We report here the band gap, electron affinity and mean nearest-neighbour distance of 9 films with (001) faces that contain oxygen, each calculated with r2SCAN in VASP.

```
crystal      crystal structure                    film  band gap (eV)  electron affinity (eV)  mean nearest-neighbour distance (Å)
CaSO4(001)                Cmcm                  10.5 Å           6.32                    1.15                                 1.62
BaWO4(001)              I4_1/a                   6.3 Å           5.08                    1.99                                 1.94
HfO2(001)               rutile                   8.0 Å           3.79                    1.66                                 1.99
TiO2(001)                 Pnma                   9.0 Å           3.00                    3.89                                 1.85
HfSnO4(001)             P2_1/m                  13.6 Å           2.78                    4.15                                 2.05
TaNO(001)                 C2/m                  12.8 Å           2.06                    4.22                                 1.94
MgZnO2(001)                  –  8 Å, Zn at the surface           1.93                    3.07                                 2.10
MgNiO2(001)                  –  8 Å, Ni at the surface           0.70                    3.64                                 2.06
VO2(001)              P4_2/mnm                   4.2 Å           0.30                    5.04                                 1.79
```

There is a clear tendency for the electron affinity to be smaller in crystals whose band gap is larger. Exceptions do occur. TiO2(001) has a larger band gap than MgZnO2(001) (3.00 eV against 1.93 eV), yet its electron affinity is larger (3.89 eV against 3.07 eV). In HfSnO4(001) and MgNiO2(001) we find one more exception: HfSnO4(001) has the larger band gap (2.78 eV vs. 0.70 eV), while its electron affinity is larger (4.15 eV vs. 3.64 eV). Of all entries, VO2(001) has the largest electron affinity (5.04 eV) and CaSO4(001) the smallest (1.15 eV).